We calculated the bulk modulus, mean nearest-neighbour distance and density for 12 crystals that contain mercury, using PBE+D3(BJ) in CP2K, and collected the results in the table that follows. We didn't calculate the mean atomic mass. You can read it off the chemical formula.

| crystal | bulk modulus (GPa) | mean nearest-neighbour distance (Å) | mean atomic mass (u) | density (g/cm³) |
|---|---|---|---|---|
| BaHgO2 (R-3m) | 47.8 | 2.1819 | 92 | 6.2 |
| ZnHgS2 (P6_3mc) | 63.5 | 2.3924 | 83 | 6.0 |
| ZnHgSe2 (R3m) | 54.4 | 2.5169 | 106 | 6.7 |
| ZnHgTeSe (R3m) | 46.5 | 2.5582 | 118 | 6.8 |
| Cd2HgSeS2 (P3m1) | 53.4 | 2.5741 | 95 | 5.9 |
| Hg6SeS5 (P-4m2) | 54.9 | 2.5821 | 120 | 7.5 |
| Hg3SeS2 (I-4m2) | 53.5 | 2.5942 | 124 | 7.5 |
| LiHgP (half-Heusler) | 59.5 | 2.6285 | 80 | 7.1 |
| HgSe (wurtzite) | 47.9 | 2.6850 | 140 | 7.8 |
| HgZnTe2 (R3m) | 44.4 | 2.7001 | 130 | 6.8 |
| Li2CuHgSb2 (P3m1) | 55.5 | 2.7054 | 87 | 7.1 |
| Ag2Hg (P6/mmm) | 90.0 | 2.7884 | 139 | 12.3 |

- If you run down the column, Ag2Hg has the highest density at 12.3 g/cm³, and Cd2HgSeS2 has the lowest at 5.9 g/cm³.
- The mean nearest-neighbour distance and the density go the same way on the whole, in that the larger the one, the higher the other, as a rule rather than without fail.
- Compare HgZnTe2 with Hg6SeS5. The mean nearest-neighbour distance is larger for HgZnTe2 (2.7001 Å against 2.5821 Å), but the density of HgZnTe2 is lower (6.8 g/cm³ against 7.5 g/cm³).